### Calculated density, formation energy and band gap of crystals that contain sulfur

Using the unnamed code at the PBEsol level, the density, formation energy and band gap were computed for 19 crystals that contain sulfur, and the table below reports them. No calculation is needed for the mean atomic mass, since it follows from the formula alone.

| crystal | density (g/cm³) | formation energy (eV/atom) | band gap (eV) | mean atomic mass (u) |
|---|---|---|---|---|
| TiV3S8 (Immm) | 3.7 | −0.94 | 0.0 | 38.10 |
| Ca2Ti2SO5 (Fmm2) | 3.5 | −2.95 | 2.3 | 28.79 |
| Pb6Te3SeS2 (Pmmm) | 8.1 | −0.39 | 0.0 | 147.42 |
| BaTiS3 (P4mm) | 4.3 | −1.73 | 0.0 | 56.28 |
| Ge6Te3SeS2 (Pmmm) | 5.8 | −0.10 | 0.0 | 80.14 |
| Zn6SeS5 (P31m) | 4.4 | −0.80 | 2.0 | 52.63 |
| MgZnS2 (R3m) | 3.1 | −1.11 | 2.4 | 38.45 |
| GeSb2S4 (I-4m2) | 4.7 | −0.21 | 0.0 | 63.48 |
| Sn6Te3SeS2 (Pmmm) | 6.1 | −0.30 | 0.0 | 103.18 |
| TiVS4 (I4_1md) | 3.5 | −1.04 | 0.0 | 37.84 |
| LiNbS3 (R3c) | 3.5 | −0.97 | 0.6 | 39.21 |
| Ca2Ti2S5O (Fmm2) | 3.2 | −1.82 | 0.0 | 35.22 |
| Zn2SeS (Cm) | 4.8 | −0.74 | 1.7 | 60.45 |
| BaTiS3 (cubic perovskite) | 4.3 | −1.73 | 0.0 | 56.28 |
| Pb2SO5 (C2/m) | 7.0 | −1.45 | 3.1 | 65.81 |
| CaSO4 (Cmcm) | 3.0 | −2.31 | 6.1 | 22.69 |
| CaTiS3 (I4/mcm) | 3.1 | −1.59 | 0.0 | 36.83 |
| Hg6Te3SeS2 (Pmmm) | 9.9 | −0.03 | 0.0 | 144.12 |
| TiPbS3 (cubic perovskite) | 5.6 | −0.83 | 0.0 | 70.25 |

Across the table, crystals with a higher mean atomic mass mostly have a higher density as well, although the link is not strict. One exception is MgZnS2 compared with Ca2Ti2SO5. Although the mean atomic mass of MgZnS2 is higher, at 38.45 u against 28.79 u, its density of 3.1 g/cm³ is lower than the 3.5 g/cm³ of Ca2Ti2SO5. Although its atoms are heavier, MgZnS2 is the less dense of the two because they take up more room, with a volume per atom of 20.8 Å³ against 13.7 Å³ for Ca2Ti2SO5. Since density is the mean atomic mass divided by the volume per atom, the larger volume accounts for the difference.

These calculations leave open whether all the crystals can be made, since some of them have so far existed only on paper.